## Exercise: comparing work function, density of states near the Fermi level and mean nearest-neighbour distance across films with (0001) faces

Let us work through a set of 13 films with (0001) faces. Their work function, density of states near the Fermi level and mean nearest-neighbour distance were calculated with SIESTA at the AM05 level and are listed below.

```
crystal,crystal structure,film,work function (eV),DOS within 0.2 eV of the Fermi level (states/eV per atom),mean nearest-neighbour distance (Å)
La(0001),P6_3/mmc,21.2 Å,2.31,1.3,3.5985
NaBi3(0001),P6_3/mmc,11.2 Å,3.47,0.6,3.3824
Li2Mg(0001),–,"15 Å, Mg at the surface",3.35,0.5,3.0493
Li(0001),–,"15 Å, Li at the surface",2.65,0.5,2.9983
Zr3Al(0001),P6_3/mmc,5.0 Å,3.57,1.8,2.9060
Li2Mn(0001),–,"15 Å, Mn at the surface",3.42,0.7,2.8815
Li2Ag(0001),–,"15 Å, Ag at the surface",3.82,0.4,2.8248
LiAu2Hg(0001),–,"7 Å, Au at the surface",4.17,0.3,2.7839
InCu6Sn(0001),–,"8 Å, In at the surface",4.45,0.4,2.5917
Cu6SnSb(0001),–,"8 Å, Sb at the surface",4.32,0.4,2.5871
AlCu6Sn(0001),–,"8 Å, Al at the surface",4.65,0.5,2.5802
Al3Ni2(0001),R-3m,9.9 Å,4.07,0.5,2.4900
Ti2O3(0001),R-3c,7.0 Å,2.56,1.2,1.9146
```

Of all the crystals listed, AlCu6Sn(0001) has the largest work function, 4.65 eV, while La(0001) has the smallest, 2.31 eV. Here the two properties run against each other: where the work function is larger, the density of states near the Fermi level is usually lower. An exception appears with Zr3Al(0001) and Li(0001). Although Zr3Al(0001) has the larger work function (3.57 eV against 2.65 eV), its density of states near the Fermi level of 1.8 states/eV per atom is higher than the 0.5 states/eV per atom of Li(0001). Here is one more exception to the tendency. Compare AlCu6Sn(0001) (work function: 4.65 eV, density of states near the Fermi level: 0.5 states/eV per atom) with Li2Ag(0001) (work function: 3.82 eV, density of states near the Fermi level: 0.4 states/eV per atom). Of the two, AlCu6Sn(0001) has the larger work function, but its density of states near the Fermi level is higher. Splitting the table helps here. The 3 crystals that contain copper average 4.47 eV in work function, while the rest average 3.34 eV.